# Crystals of two elements, volume per atom, net spin moment per atom, minimum optical phonon frequency and maximum zone-centre phonon frequency without LO shift

For each of 10 crystals of two elements, the table gives volume per atom, net spin moment per atom, minimum optical phonon frequency and maximum zone-centre phonon frequency without LO shift. These are r2SCAN results obtained with the unnamed code.

```
crystal   structure  volume per atom (Å³)  net moment per atom (μB)  min. optical phonon at Γ (cm⁻¹)  max. phonon at Γ, no LO shift (cm⁻¹)
FeSb3          Im-3                 24.10                      0.25                               73                                 267.8
CoCu           Amm2                 11.23                      0.93                             −135                                 275.0
Mn2C         I4/mcm                  9.42                      1.68                              124                                 405.8
VO2        P4_2/mnm                  9.72                      0.33                             −293                                 645.6
PaCl4      I4_1/amd                 27.05                      0.20                               27                                 318.4
Ni3Pt    Cu3Au type                 11.89                      0.71                              153                                 258.4
VO2          rutile                  9.72                      0.33                             −292                                 645.0
Co3As         Pm-3n                 11.67                      1.22                               48                                 300.6
Cr2S3           R-3                 17.22                      0.00                              160                                 364.1
Al2Co     CdI2 type                 13.39                      0.29                              177                                 350.4
```

Net spin moment per atom: maximum 1.68 μB (Mn2C), minimum 0.00 μB (Cr2S3). In most cases, the larger the volume per atom, the smaller the net spin moment per atom. Against the tendency: volume per atom 11.67 Å³ for Co3As and 9.72 Å³ for VO2 (P4_2/mnm), net spin moment per atom 1.22 μB and 0.33 μB. The net spin moment per atom of Co3As is thus larger despite its larger volume per atom. Imaginary phonon frequencies appear in the table with a minus sign. A structure with such a frequency is not stable in the form computed.